## Calculated defect formation energy, density of states near the Fermi level and outward shift of the neighbours of point defects in crystals that contain palladium

The table lists the defect formation energy, density of states near the Fermi level and outward shift of the neighbours of 8 point defects in crystals that contain palladium, calculated with PBEsol in the unnamed code.

```
crystal      crystal structure                                                             defect  defect formation energy (eV)  DOS within 0.4 eV of the Fermi level (states/eV per atom)  mean outward shift of neighbours (Å)
NiPd                      C2/m        Pd-on-Ni antisite (next to 7 Ni and 5 Pd), cell of 24 atoms                           0.0                                                       1.43                                 0.045
Sc2Al3Pd3                P-4m2  Al-on-Pd antisite (next to 6 Al, 2 Pd and 4 Sc), cell of 32 atoms                           0.3                                                       0.66                                 0.015
NbCuPd6                 P4/mmm                                Cu-on-Nb antisite, cell of 32 atoms                           2.2                                                       0.89                                -0.001
Fe6Co3Ni2Pd               Cmmm  Ni-on-Fe antisite (next to 4 Co, 4 Fe and 4 Ni), cell of 24 atoms                          -0.2                                                       0.99                                -0.015
NiPdGe                  P4/nmm                                Ni-on-Pd antisite, cell of 24 atoms                           0.8                                                       0.23                                -0.022
ScPd7As2                I4/mmm                                       As vacancy, cell of 29 atoms                           2.0                                                       0.35                                -0.057
Pd5GeSn                 P4/mmm                        Pd vacancy (11-fold site), cell of 27 atoms                           1.5                                                       0.24                                -0.061
Th3HfPd12                P-3m1                         Th vacancy (site 1 of 2), cell of 31 atoms                           4.9                                                       0.30                                -0.062
```

The largest outward shift of the neighbours in the table is found for the Pd-on-Ni antisite in NiPd (0.045 Å), the smallest for the Th vacancy in Th3HfPd12 (-0.062 Å). On the whole, the density of states near the Fermi level is higher where the outward shift of the neighbours is larger, although the tendency is not strict. One departure from this is found for the Al-on-Pd antisite in Sc2Al3Pd3 compared with the Ni-on-Fe antisite in Fe6Co3Ni2Pd. The outward shift of the neighbours is larger for the Al-on-Pd antisite in Sc2Al3Pd3 (0.015 Å against -0.015 Å), but the density of states near the Fermi level is lower (0.66 states/eV per atom against 0.99 states/eV per atom). The tendency is also broken by the Ni-on-Pd antisite in NiPdGe and the Th vacancy in Th3HfPd12: the outward shift of the neighbours is larger for the Ni-on-Pd antisite in NiPdGe (-0.022 Å) than for the Th vacancy in Th3HfPd12 (-0.062 Å), yet the density of states near the Fermi level of the Ni-on-Pd antisite in NiPdGe, 0.23 states/eV per atom, is lower than the 0.30 states/eV per atom found for the Th vacancy in Th3HfPd12. Averaged over the 3 crystals that contain nickel, the outward shift of the neighbours is 0.003 Å. For the remaining crystals the average is -0.033 Å.

The defects are neutral, and their energies are given for atoms exchanged with the pure elements.